**A table of surface energy and ionisation energy for films with (010) faces**

Here we look at 9 films with (010) faces. For each of them the table gives the surface energy and ionisation energy, calculated with r2SCAN in GPAW 26.7.0.

| crystal | crystal structure | film | surface energy (J/m²) | ionisation energy (eV) |
|---|---|---|---|---|
| TaTlS3(010) | Pnma | 3.5 Å | 0.24 | 6.602 |
| MgCd2Te2Se(010) | Cm | 6.7 Å | 0.35 | 5.812 |
| HfTiS4(010) | Cmmm | 12.6 Å | 0.37 | 6.384 |
| PbSO3(010) | P2_1/m | 10.8 Å | 0.40 | 6.290 |
| CuAgS(010) | Cmcm | 6.7 Å | 0.41 | 5.046 |
| GaIn2Sb3(010) | Imm2 | 13.5 Å | 0.48 | 4.649 |
| Al4As3P(010) | Cm | 4.0 Å | 0.69 | 6.010 |
| TiO2(010) | Pbcn | 5.6 Å | 1.07 | 7.677 |
| IrAs2(010) | P2_1/c | 12.2 Å | 1.49 | 5.086 |

The ionisation energy and the surface energy seem to vary independently of each other in this table. Although CuAgS(010) and IrAs2(010) differ little in ionisation energy (5.046 eV against 5.086 eV), their surface energies are clearly apart: 0.41 J/m² against 1.49 J/m². Of all the crystals listed, IrAs2(010) has the highest surface energy, at 1.49 J/m². The lowest surface energy belongs to TaTlS3(010), at 0.24 J/m². If we take the 4 crystals that contain sulfur, their mean surface energy is 0.35 J/m². For the remaining crystals it is 0.82 J/m².